# Calculated Young's modulus, minimum optical phonon frequency and Poisson's ratio of crystals of four elements

Here we compare 10 crystals of four elements. For each, the table gives the Young's modulus, minimum optical phonon frequency and Poisson's ratio. These were calculated with PBEsol, using VASP 6.6.1.

```
crystal              Young's modulus (GPa)  min. optical phonon at Γ (cm⁻¹)  Poisson's ratio
Y2InCu3O6 (C2/m)                     90.34                            26.82             0.38
Ga6Sb3As2P (P3m1)                    90.02                            28.66             0.25
MgZn3CdSe5 (Imm2)                    57.61                            36.98             0.34
In4SbAsP2 (Pmm2)                     68.85                            41.85             0.30
AlGaTlP3 (P3m1)                     100.40                            44.20             0.27
Al2Ga2Sb3As (P-4m2)                  79.54                            51.87             0.26
InB4Sb4P (I-4)                      165.13                            86.35             0.21
TiPtRuSi2 (I-4m2)                   188.24                            86.46             0.34
CaNbNO2 (P4mm)                      121.38                           126.54             0.30
TaNb2VN4 (Pmm2)                     578.59                           184.68             0.22
```

The minimum optical phonon frequency is highest for TaNb2VN4 (184.68 cm⁻¹). It is lowest for Y2InCu3O6 (26.82 cm⁻¹). A higher minimum optical phonon frequency usually means a higher Young's modulus in this table. The link is a tendency, not an exact one.

An exception appears with In4SbAsP2 and Y2InCu3O6. Of the two, In4SbAsP2 has the higher minimum optical phonon frequency: 41.85 cm⁻¹ versus 26.82 cm⁻¹. Its Young's modulus, however, is lower: 68.85 GPa versus 90.34 GPa. The mean minimum optical phonon frequency is 40.79 cm⁻¹ for the 3 crystals that contain arsenic. It is 84.58 cm⁻¹ for the others.

These results do not tell us which crystals can be made. Some of the crystals exist only on paper.